In this table, 13 films with (10-10) faces appear with their minimum direct gap and ionisation energy. None of the numbers were measured. All were calculated with r2SCAN in GPAW.

```json
[
  {"crystal": "Ge3Sn(10-10)", "crystal structure": "P-3m1", "film": "14.4 Å, H-capped", "minimum direct gap (eV)": 0.370, "ionisation energy (eV)": 4.315},
  {"crystal": "HfGeO4(10-10)", "crystal structure": "P6_3mc", "film": "5.2 Å", "minimum direct gap (eV)": 1.526, "ionisation energy (eV)": 5.896},
  {"crystal": "Na3P(10-10)", "crystal structure": "P6_3/mmc", "film": "4.3 Å", "minimum direct gap (eV)": 0.225, "ionisation energy (eV)": 2.227},
  {"crystal": "CdPbSeS(10-10)", "crystal structure": "P6_3mc", "film": "10.7 Å", "minimum direct gap (eV)": 1.830, "ionisation energy (eV)": 5.531},
  {"crystal": "ZrSiC2(10-10)", "crystal structure": "P6_3mc", "film": "5.7 Å", "minimum direct gap (eV)": 0.542, "ionisation energy (eV)": 2.934},
  {"crystal": "Mg4PBr5(10-10)", "crystal structure": "P-62m", "film": "20.4 Å", "minimum direct gap (eV)": 2.965, "ionisation energy (eV)": 5.673},
  {"crystal": "SiGe(10-10)", "crystal structure": "P6_3mc", "film": "10.2 Å, H-capped", "minimum direct gap (eV)": 0.986, "ionisation energy (eV)": 4.562},
  {"crystal": "BeS(10-10)", "crystal structure": "wurtzite", "film": "14.8 Å", "minimum direct gap (eV)": 4.585, "ionisation energy (eV)": 6.635},
  {"crystal": "MgZnO2(10-10)", "crystal structure": "R-3m", "film": "5.2 Å", "minimum direct gap (eV)": 1.011, "ionisation energy (eV)": 4.005},
  {"crystal": "AlP(10-10)", "crystal structure": "wurtzite", "film": "6.7 Å", "minimum direct gap (eV)": 2.602, "ionisation energy (eV)": 5.996},
  {"crystal": "InAs(10-10)", "crystal structure": "wurtzite", "film": "7.4 Å", "minimum direct gap (eV)": 1.114, "ionisation energy (eV)": 5.143},
  {"crystal": "ZnS(10-10)", "crystal structure": "wurtzite", "film": "6.6 Å", "minimum direct gap (eV)": 2.894, "ionisation energy (eV)": 6.207},
  {"crystal": "MgS(10-10)", "crystal structure": "wurtzite", "film": "7.0 Å", "minimum direct gap (eV)": 3.967, "ionisation energy (eV)": 6.665}
]
```

On the whole, ionisation energy follows minimum direct gap: where the minimum direct gap is larger, the ionisation energy tends to be higher. Not every pair follows this. Mg4PBr5(10-10) has a larger minimum direct gap than AlP(10-10), 2.965 eV against 2.602 eV, yet its ionisation energy is lower: 5.673 eV against 5.996 eV. At the top end of the ionisation energy range stands MgS(10-10) with 6.665 eV. The bottom end is Na3P(10-10) with 2.227 eV. The 4 crystals that contain sulfur have a mean ionisation energy of 6.260 eV. For the others, the mean is 4.528 eV.